For this report I calculated the densities of states near the Fermi level of 11 crystals that contain copper, using optB88-vdW in CP2K, and the results are gathered in the table below. Before these calculations, the structures were relaxed using a different method, PBEsol. The mean atomic mass is fixed by the formula, so it is not one of the calculated results.

```
crystal     structure  DOS within 0.2 eV of the Fermi level (states/eV per atom)  mean atomic mass (u)
Al4CuRu          I422                                                       0.49                    45
CuAg2Sn            Pm                                                       0.27                    99
Ti4CuAg        P4/mmm                                                       0.66                    60
TlCu2Se2       I4/mmm                                                       0.45                    98
SrCu2Ge2       I4/mmm                                                       0.31                    72
KCu2Se2        I4/mmm                                                       0.50                    65
In3Cu4Au        P-6m2                                                       0.32                    99
Y2CuAuSb4       P-4m2                                                       0.30                   116
CuS2             Pnnm                                                       0.41                    43
Zn2CuAuGe2        R3m                                                       0.30                    89
Hf2NiCu          Amm2                                                       0.96                   120
```

I could not find a clear connection between the mean atomic mass and the density of states near the Fermi level in these results. If the table is split into the 3 crystals that contain gold and the remainder, the mean density of states near the Fermi level is 0.31 states/eV per atom for the first group and 0.51 states/eV per atom for the second. Looking at the density of states near the Fermi level, the two ends of the range are Hf2NiCu at 0.96 states/eV per atom and CuAg2Sn at 0.27 states/eV per atom.